Here are 12 crystals that contain fluorine. The columns show band gap and maximum atomic spin moment. These are calculated values. The method is HSE06, and the program is the unnamed code. These calculations used fixed structures. They had been relaxed earlier with PBEsol.

| crystal | structure | band gap (eV) | max. spin moment of an atom (μB) |
|---|---|---|---|
| CdMoF6 | R-3 | 2.284 | 1.29 |
| CrCdF6 | R-3 | 3.167 | 1.74 |
| NiF2 | rutile | 5.971 | 1.75 |
| Na4AlGaNi2F14 | C2/m | 5.945 | 1.76 |
| VAsF | Cmmm | 0.000 | 1.92 |
| Mo2F5 | C2/c | 2.679 | 2.15 |
| ZrVF6 | Fm-3m | 2.899 | 2.21 |
| SrMnF6 | R-3m | 5.131 | 2.67 |
| BaMnF6 | R-3m | 5.233 | 2.67 |
| Fe4Se3F5 | Cmcm | 0.000 | 3.41 |
| FeF2 | rutile | 3.691 | 3.43 |
| MnF2 | rutile | 4.827 | 4.24 |

There is no clear trend between the band gap and the maximum atomic spin moment. High and low values are mixed.